This table covers band gap, volume per atom and density for 7 crystals of space group R-3m that contain boron. The numbers come from calculations. They were run in VASP with r2SCAN. The mean atomic mass is known from the formula alone. The calculations do not produce it.

\begin{tabular}{lrrrr}
\hline
crystal & band gap (eV) & volume per atom (Å³) & mean atomic mass (u) & density (g/cm³) \\
\hline
B6Bi & 1.0 & 10.77 & 39 & 6.031 \\
B4C & 1.8 & 7.38 & 11 & 2.486 \\
B6Sb & 2.3 & 10.35 & 27 & 4.277 \\
B6As & 2.9 & 9.24 & 20 & 3.590 \\
B6P & 2.7 & 8.71 & 14 & 2.609 \\
WB2 & 0.0 & 9.15 & 68 & 12.430 \\
BSb & 0.0 & 18.56 & 66 & 5.931 \\
\hline
\end{tabular}

Here the band gap goes up and down: B6P 2.7 eV, B6As 2.9 eV, B6Sb 2.3 eV, B6Bi 1.0 eV. The only change is one element, going down its group. There is an inverse trend here. Where the mean atomic mass is higher, the band gap is mostly smaller. Not every pair fits. B6As has the higher mean atomic mass, 20 u compared with 11 u for B4C. Its band gap, 2.9 eV, is larger than the 1.8 eV of B4C.